Here are Poisson's ratio and Young's modulus of 13 crystals of space group Pmm2. Every number comes from a PBE calculation in VASP 6.6.1.

```
crystal,Poisson's ratio,Young's modulus (GPa)
AlGaIn2P4,0.26,98
Zn2Hg2SeS3,0.33,57
BaSrTiSnO6,0.24,200
Al4SbAs2P,0.25,96
BaCaHf2O6,0.28,192
GaIn3Sb3P,0.28,57
Zn3CdTe2SeS,0.30,57
TaWMo2P4,0.24,335
ZnCd3Te2SeS,0.33,43
CdHg3Te3S,0.34,35
AlGaIn2As4,0.26,78
TaNbN2,0.22,555
AlGaIn2Sb4,0.27,58
```

Poisson's ratio ranges from 0.22 for TaNbN2 to 0.34 for CdHg3Te3S. In most cases, the crystal with the higher Poisson's ratio has the lower Young's modulus. The tendency breaks for BaCaHf2O6 and AlGaIn2As4. Although the Poisson's ratio of BaCaHf2O6 (0.28) is higher than that of AlGaIn2As4 (0.26), the Young's modulus of BaCaHf2O6 (192 GPa) is higher than that of AlGaIn2As4 (78 GPa). Mean Poisson's ratio: 0.33 for the 4 crystals that contain sulfur, 0.26 for the remaining ones.